Calculated minimum optical phonon frequency, shear modulus and density for crystals of three elements

Using SevenNet at the SevenNet-l3i5 level, we calculated the minimum optical phonon frequency, shear modulus and density of 11 crystals of three elements. The values are listed below. Note the mean atomic mass column: it comes straight from the formula rather than from the calculations.

| crystal | mean atomic mass (u) | min. optical phonon at Γ (cm⁻¹) | shear modulus (GPa) | density (g/cm³) |
|---|---|---|---|---|
| Cu2AgIr (C2/m) | 106.80 | 83.1 | 50 | 12.5 |
| CoNiPt (Imm2) | 104.24 | 133.5 | 79 | 13.8 |
| Mn3FeSb4 (P2/m) | 88.46 | 45.7 | 33 | 7.6 |
| GaCu6Pb (Pmm2) | 82.27 | 52.5 | 23 | 9.5 |
| Ca5Te4O (I4/mmm) | 72.68 | -191.9 | 18 | 4.1 |
| HfCd2O4 (Pbam) | 66.76 | 55.7 | 43 | 8.3 |
| Fe2CoNi (Pmma) | 57.33 | 49.7 | 68 | 8.3 |
| KNa2Se3 (Amm2) | 53.67 | 36.6 | 9 | 3.0 |
| Zr2MoN3 (Immm) | 53.40 | -126.7 | 92 | 7.5 |
| CaZn3O4 (P-43m) | 37.53 | 132.7 | 28 | 4.6 |
| CaCuH3 (cubic perovskite) | 21.33 | -121.5 | 17 | 3.8 |

There is a general tendency for the density to rise with the shear modulus: a higher shear modulus mostly goes with a higher density. Compare Zr2MoN3 with GaCu6Pb: Zr2MoN3 has the higher shear modulus (92 GPa against 23 GPa) but the lower density (7.5 g/cm³ against 9.5 g/cm³).

In the table of phonon frequencies, a negative value is the usual way of writing an imaginary frequency. An imaginary frequency means that the structure is not stable in this form.